**Debye temperature and elastic constant C44 for a set of crystals of space group P6_3/mmc that contain aluminium**

Calculations with SevenNet 0.13.0 at the SevenNet-0 level furnish the Debye temperature and elastic constant C44 of the 9 crystals of space group P6_3/mmc that contain aluminium collected in the following table.

<table>
<tr><th>crystal</th><th>elastic Debye temperature (K)</th><th>C44 (GPa)</th></tr>
<tr><td>ZnAl3</td><td>256.9</td><td>11.55</td></tr>
<tr><td>ScAlCd4O7</td><td>292.7</td><td>18.09</td></tr>
<tr><td>AlInS3</td><td>293.9</td><td>32.66</td></tr>
<tr><td>Zr2AlC</td><td>378.7</td><td>48.62</td></tr>
<tr><td>Al</td><td>380.6</td><td>21.96</td></tr>
<tr><td>Ta3Al3C5</td><td>486.7</td><td>101.33</td></tr>
<tr><td>Zn2Al2O5</td><td>522.0</td><td>53.93</td></tr>
<tr><td>Mg4ScAlO7</td><td>630.7</td><td>51.02</td></tr>
<tr><td>Ti3Al3C5</td><td>810.8</td><td>119.08</td></tr>
</table>

No crystal in the table exceeds Ti3Al3C5 in elastic constant C44 (119.08 GPa), and none falls below ZnAl3 (11.55 GPa). Taken as a whole, the table shows the Debye temperature increasing with the elastic constant C44, albeit not in every case. The tendency does not hold for Ta3Al3C5 and Mg4ScAlO7. Although the elastic constant C44 of Ta3Al3C5 is higher (101.33 GPa as against 51.02 GPa), its Debye temperature of 486.7 K is lower than the 630.7 K of Mg4ScAlO7. The 3 crystals that contain carbon have a mean elastic constant C44 of 89.68 GPa, the remainder one of 31.54 GPa.